Table of maximum atomic spin moments for crystals of three elements

This page collects calculated maximum atomic spin moments for 12 crystals of three elements. The calculations used revPBE in VASP. The geometries come from an earlier relaxation with PBEsol. Note on the mass column: these values come from the formulas, not from the calculations.

| crystal | structure | mean atomic mass (u) | max. spin moment of an atom (μB) |
|---|---|---|---|
| NbRu2N3 | I4/mmm | 56 | 0.4 |
| CoIrRu | P3m1 | 117 | 1.4 |
| Mn6GaSn | P-6m2 | 65 | 1.6 |
| CoCuPt2 | Pmmm | 128 | 2.0 |
| CoMoSi4 | Cmmm | 45 | 0.5 |
| LaMn2Si2 | I4/mmm | 61 | 1.9 |
| ZrVN2 | Imm2 | 43 | 0.6 |
| Cr5P4I4 | P3m1 | 69 | 2.8 |
| RuPbO3 | I4/mcm | 71 | 1.0 |
| HfVN2 | Imm2 | 64 | 0.6 |
| KFe2As2 | I4/mmm | 60 | 1.0 |
| CaRuO3 | I4/mcm | 38 | 0.3 |

Of all entries, Cr5P4I4 has the largest maximum atomic spin moment, 2.8 μB. CaRuO3 has the smallest one, 0.3 μB. The mean atomic mass tends to follow the maximum atomic spin moment. Higher values of one mostly come with higher values of the other. Compare LaMn2Si2 (maximum atomic spin moment 1.9 μB, mean atomic mass 61 u) with RuPbO3 (maximum atomic spin moment 1.0 μB, mean atomic mass 71 u). Here the crystal with the larger maximum atomic spin moment has the lower mean atomic mass.